Longitudinal speed of sound, minimum optical phonon frequency and Poisson's ratio of 8 crystals of space group Amm2 that contain arsenic, from PET-MAD-S 1.6 calculations in UPET.

| crystal | longitudinal speed of sound (km/s) | min. optical phonon at Γ (cm⁻¹) | Poisson's ratio |
|---|---|---|---|
| In3BiAs3P | 3.26 | 29.2 | 0.4421 |
| Y2GaIn2As | 3.34 | 43.6 | 0.3217 |
| GaIn3Sb3As | 3.71 | 36.0 | 0.2921 |
| In3TlAs3P | 3.87 | 30.2 | 0.3097 |
| SrCa3Zn2As4 | 3.94 | 45.5 | 0.3339 |
| Al2Ga2SbAs3 | 4.93 | 50.7 | 0.2589 |
| Al4SbAs3 | 5.34 | 57.6 | 0.2578 |
| Al4As3P | 6.11 | 75.9 | 0.2517 |

Al4As3P has the highest longitudinal speed of sound (6.11 km/s), and In3BiAs3P has the lowest longitudinal speed of sound (3.26 km/s). Where minimum optical phonon frequency is higher, longitudinal speed of sound is mostly higher as well. Y2GaIn2As and In3TlAs3P go against this. Y2GaIn2As has the higher minimum optical phonon frequency (43.6 cm⁻¹ against 30.2 cm⁻¹) but a lower longitudinal speed of sound (3.34 km/s against 3.87 km/s). For the 3 crystals that contain aluminium, the mean longitudinal speed of sound is 5.46 km/s, compared with 3.62 km/s for the rest.